Below are 10 crystals of space group I-42m with their formation energy, mean nearest-neighbour distance and minimum direct gap. All values come from r2SCAN calculations run in the unnamed plane-wave code.

| crystal | formation energy (eV/atom) | mean nearest-neighbour distance (Å) | minimum direct gap (eV) |
|---|---|---|---|
| SrCaTi2O6 | -3.4380 | 2.066 | 2.602 |
| SrHf2PbO6 | -3.1987 | 2.190 | 3.966 |
| BaZr2SnO6 | -3.0571 | 2.220 | 3.037 |
| KNa2AsO4 | -1.8869 | 1.984 | 4.639 |
| Be2AlCuS4 | -1.0900 | 2.168 | 2.740 |
| Zn2GaAgTe4 | -0.4476 | 2.658 | 1.207 |
| CdAg2SnSe4 | -0.4150 | 2.598 | 0.167 |
| ZnAu2SiS4 | -0.4100 | 2.265 | 0.773 |
| Ag3PS4 | -0.2718 | 2.248 | 1.718 |
| Si3Ge4Sn | 0.0411 | 2.429 | 0.784 |

The mean nearest-neighbour distance is largest for Zn2GaAgTe4 and smallest for KNa2AsO4, with values of 2.658 Å and 1.984 Å. The mean nearest-neighbour distance mostly runs against the minimum direct gap. A crystal whose minimum direct gap is larger usually has a smaller mean nearest-neighbour distance. The tendency does not hold for SrHf2PbO6 and SrCaTi2O6. With a minimum direct gap of 3.966 eV against 2.602 eV, SrHf2PbO6 still has a mean nearest-neighbour distance of 2.190 Å, which is larger than the 2.066 Å of SrCaTi2O6.

Not every crystal listed here is known to be possible to make, and some exist only as calculations.